## Lattice parameter a, density and maximum zone-centre phonon frequency without LO shift for a set of crystals with the half-Heusler structure

Using the unnamed code with r2SCAN+D3(BJ), we obtained the lattice parameter a, density and maximum zone-centre phonon frequency without LO shift of 7 crystals with the half-Heusler structure, listed below.

| crystal | a (Å) | density (g/cm³) | max. phonon at Γ, no LO shift (cm⁻¹) |
|---|---|---|---|
| LiCuS | 5.4801 | 4.1 | 397.4 |
| CeSO | 6.0594 | 5.6 | 327.5 |
| CeSeO | 6.2675 | 6.3 | 231.2 |
| MgCuBi | 6.3094 | 7.8 | 200.7 |
| LiMgBi | 6.4394 | 6.0 | 384.0 |
| CeTeO | 6.6841 | 6.3 | 187.5 |
| MgHgBi | 6.9348 | 8.6 | 128.7 |

Crystals with a higher density tend to have a lower maximum zone-centre phonon frequency without LO shift. The trend does not hold for MgCuBi and CeTeO. Although MgCuBi has the higher density (7.8 g/cm³ versus 6.3 g/cm³), its maximum zone-centre phonon frequency without LO shift of 200.7 cm⁻¹ is higher than the 187.5 cm⁻¹ of CeTeO. The density is highest for MgHgBi (8.6 g/cm³) and lowest for LiCuS (4.1 g/cm³).